# Films that contain germanium: mean nearest-neighbour distance and surface energy

For 16 films that contain germanium, the table gives the mean nearest-neighbour distance and surface energy as calculated in UPET 0.3.1 at the PET-OMat-S level.

```
crystal          crystal structure    film  mean nearest-neighbour distance (Å)  surface energy (J/m²)
Pd6Si2Ge(10-10)              P-62m  22.7 Å                                 2.46                   1.33
PtGe2(001)                    Pnnm   5.8 Å                                 2.46                   0.85
Ni2Ge(010)                    Pnma   3.8 Å                                 2.42                   1.52
TiPtGe2(010)                Pmc2_1  12.9 Å                                 2.56                   1.22
MgGeN2(11-20)                 P3m1   6.4 Å                                 1.86                   1.10
Ge2Sb2Te5(010)                  Cm   9.2 Å                                 2.83                   0.14
Ta3Si4Ge2(001)                C222  13.2 Å                                 2.61                   2.07
GeSnTe2(010)                    Cm  12.9 Å                                 2.86                   0.21
SiGe2Pb(11-20)                P3m1   8.5 Å                                 2.52                   0.45
NiPtGe(100)                   Pmmn   7.0 Å                                 2.38                   1.13
Si2GeC(100)                 Pmn2_1   6.8 Å                                 1.99                   1.10
Hf3Ge2(100)                 P4/mbm   7.1 Å                                 2.70                   2.07
CaCo2Ge2(101)               I4/mmm  11.1 Å                                 2.42                   1.35
NiGe(100)                     Pnma  13.5 Å                                 2.37                   1.63
TaSiGe(010)                   Fdd2   4.4 Å                                 2.55                   1.67
Si3GeC2(110)                C222_1  13.6 Å                                 2.01                   1.30
```

In this table the mean nearest-neighbour distance and the surface energy show no clear relation. Similar mean nearest-neighbour distances do not guarantee similar surface energies: SiGe2Pb(11-20) has 2.52 Å and 0.45 J/m², TaSiGe(010) has 2.55 Å and 1.67 J/m².